For 7 crystals of space group P312, the volume per atom and density were calculated with PET-MAD-S 1.6, using UPET 0.3.1. The results are given in the table below. The column of mean atomic mass requires no calculation, as it is determined by the formula.

| crystal | volume per atom (Å³) | mean atomic mass (u) | density (g/cm³) |
|---|---|---|---|
| NaCaLaCl6 | 28.8 | 46.1 | 2.660 |
| KPtS6I | 28.1 | 61.5 | 3.639 |
| NaCaLaBr6 | 33.7 | 75.7 | 3.729 |
| NaCaLaI6 | 42.1 | 107.0 | 4.222 |
| Al10WMo | 15.1 | 45.8 | 5.049 |
| Ti6V3WSi6 | 14.5 | 49.5 | 5.675 |
| Ta4CN | 13.6 | 125.0 | 15.313 |

Among these crystals, the volume per atom of NaCaLaI6 is the largest, at 42.1 Å³. That of Ta4CN is the smallest, at 13.6 Å³. The volume per atom broadly runs against the density: where the density is higher, the volume per atom is mostly smaller. One exception concerns NaCaLaI6 and NaCaLaCl6. The density is higher for NaCaLaI6 (4.222 g/cm³) than for NaCaLaCl6 (2.660 g/cm³), while the volume per atom of NaCaLaI6, at 42.1 Å³, is larger than that of NaCaLaCl6, at 28.8 Å³. NaCaLaI6 is denser than NaCaLaCl6 despite its larger volume per atom. Since density equals the mean atomic mass over the volume per atom, this follows from the heavier atoms of NaCaLaI6, whose mean mass is 107.0 u against 46.1 u. Among the crystals listed, 3 contain calcium. Their mean volume per atom is 34.9 Å³, compared with 17.8 Å³ for the rest. The series NaCaLaCl6 28.8 Å³, NaCaLaBr6 33.7 Å³, NaCaLaI6 42.1 Å³ exchanges one element for the next heavier member of its group. At each step, the volume per atom becomes larger.